## Density, Poisson's ratio, mean nearest-neighbour distance and transverse speed of sound computed for crystals that contain germanium

For 10 crystals that contain germanium, density, Poisson's ratio, mean nearest-neighbour distance and transverse speed of sound were calculated with PBEsol using the unnamed plane-wave code and are tabulated below.

| crystal | structure | density (g/cm³) | Poisson's ratio | mean nearest-neighbour distance (Å) | transverse speed of sound (km/s) |
|---|---|---|---|---|---|
| AlNi4Ge3 | Im-3m | 8.1 | 0.406 | 2.5132 | 2.0 |
| Lu2Ge2O7 | Fd-3m | 8.5 | 0.258 | 1.9638 | 3.8 |
| Mg2GeSnAs4 | I-4 | 4.3 | 0.312 | 2.5043 | 2.3 |
| Mn3Ge2Sn | P6/mmm | 7.7 | 0.243 | 2.4933 | 3.4 |
| Re2SiGe | P2_1 | 14.0 | 0.333 | 2.4221 | 2.6 |
| BeCu2GeTe2Se2 | C2 | 5.8 | 0.295 | 2.3547 | 2.3 |
| CuAg3Ge4P4S4 | R3m | 4.7 | 0.346 | 2.2642 | 2.3 |
| Ti2Pt2SiGe | P-4m2 | 9.6 | 0.325 | 2.5383 | 2.7 |
| W5Ge3 | P6_3/mcm | 15.6 | 0.347 | 2.5494 | 2.3 |
| Ge2SnN4 | I-42d | 6.1 | 0.283 | 1.8822 | 3.4 |

A higher Poisson's ratio tends to go with a lower transverse speed of sound, with some exceptions. The trend does not hold for Re2SiGe and BeCu2GeTe2Se2. Re2SiGe has the higher Poisson's ratio, 0.333 against 0.295, but its transverse speed of sound is higher, 2.6 km/s against 2.3 km/s.